The following values of density, maximum zone-centre phonon frequency without LO shift and elastic constant C33 were calculated for 8 crystals of space group P-3m1 with EAM, using LAMMPS 22 Jul 2025.

\begin{tabular}{lrrr}
\hline
crystal & density (g/cm³) & max. phonon at Γ, no LO shift (cm⁻¹) & C33 (GPa) \\
\hline
NiPd & 10.422 & 267.1 & 234 \\
CoCuPd & 9.867 & 273.6 & 253 \\
Fe8Ni3Cu & 8.238 & 280.3 & 259 \\
Co3Cu2 & 7.822 & 297.9 & 220 \\
Co3Ni2Ag & 9.046 & 302.5 & 256 \\
FeCo3 & 8.618 & 308.1 & 307 \\
FeCoNi2 & 8.680 & 309.8 & 318 \\
Co3Pd2 & 10.103 & 312.0 & 297 \\
\hline
\end{tabular}

FeCoNi2 shows the highest elastic constant C33, 318 GPa, while Co3Cu2 shows the lowest elastic constant C33, 220 GPa. The elastic constant C33 and the maximum zone-centre phonon frequency without LO shift generally rise together across the table.

CoCuPd and Co3Cu2 run against this tendency: CoCuPd has the higher elastic constant C33 (253 GPa against 220 GPa), yet its maximum zone-centre phonon frequency without LO shift is lower (273.6 cm⁻¹ against 297.9 cm⁻¹). Averaged over the 3 crystals that contain iron, the elastic constant C33 is 295 GPa, against 252 GPa for the rest.